# Survey of crystals with the zinc-blende structure: phonon-limited electron mobility at 300 K, phonon-limited hole mobility at 300 K, longitudinal speed of sound and cohesive energy

For 6 crystals with the zinc-blende structure, the phonon-limited electron mobility at 300 K, phonon-limited hole mobility at 300 K, longitudinal speed of sound and cohesive energy were calculated with r2SCAN, using VASP 6.6.1. The table collects the results. For the mobility, the bands were fitted to HSE06 in VASP, and the electron–phonon couplings come from a GGA in Quantum ESPRESSO.

```
crystal  electron mobility at 300 K (cm²/(V s))  hole mobility at 300 K (cm²/(V s))  longitudinal speed of sound (km/s)  cohesive energy (eV/atom)
BP                                       1508.4                             1108.83                               11.64                        5.3
GaN                                      2088.6                               93.95                                7.58                        4.4
AlP                                       551.3                              103.41                                8.26                        4.2
GaP                                       288.6                              246.01                                6.34                        3.6
AlSb                                      362.5                              501.62                                4.87                        3.3
GaAs                                     9341.1                              417.13                                5.04                        3.3
```

As a rule, though not without exceptions, a higher longitudinal speed of sound goes with a higher cohesive energy in this table. Compare AlP with GaN: a higher longitudinal speed of sound for AlP (8.26 km/s against 7.58 km/s) comes with a lower cohesive energy (4.2 eV/atom against 4.4 eV/atom). The longitudinal speed of sound drops step by step along BP 11.64 km/s, AlP 8.26 km/s, GaP 6.34 km/s, where a single element moves down its group.